**Results for films with (001) faces that contain carbon: mean nearest-neighbour distance and density of states near the Fermi level**

The mean nearest-neighbour distance and density of states near the Fermi level of 11 films with (001) faces that contain carbon were computed at the PBE level with Quantum ESPRESSO. The table below gives the results.

```
crystal        crystal structure                     film  mean nearest-neighbour distance (Å)  DOS within 0.2 eV of the Fermi level (states/eV per atom)
TiMoC2(001)                    –   9 Å, Mo at the surface                                2.065                                                        0.5
Zr3Nb2C5(001)                  –  12 Å, Nb at the surface                                2.198                                                        0.2
Hf3Ti2C5(001)                  –  12 Å, Ti at the surface                                2.202                                                        0.2
ZrC(001)               rock salt                   11.8 Å                                2.308                                                        0.2
Nb2VCN2(001)              I4/mmm                   20.0 Å                                2.089                                                        0.5
TiC(001)               rock salt                    6.5 Å                                2.128                                                        0.2
Ta2NbC3(001)                   –  13 Å, Nb at the surface                                2.187                                                        0.3
VC(001)                rock salt                    4.2 Å                                2.001                                                        0.5
Mo2C(001)                   Pbcn                   10.4 Å                                2.083                                                        0.7
HfTiC2(001)                    –   9 Å, Hf at the surface                                2.151                                                        0.2
Hf3Nb2C5(001)                  –  12 Å, Nb at the surface                                2.193                                                        0.2
```

The mean nearest-neighbour distance was largest for ZrC(001), with 2.308 Å, and smallest for VC(001), with 2.001 Å. The mean nearest-neighbour distance mostly fell as the density of states near the Fermi level rose across the table. Against this, Ta2NbC3(001) had a higher density of states near the Fermi level than TiC(001) (0.3 states/eV per atom and 0.2 states/eV per atom), while its mean nearest-neighbour distance was larger (2.187 Å and 2.128 Å).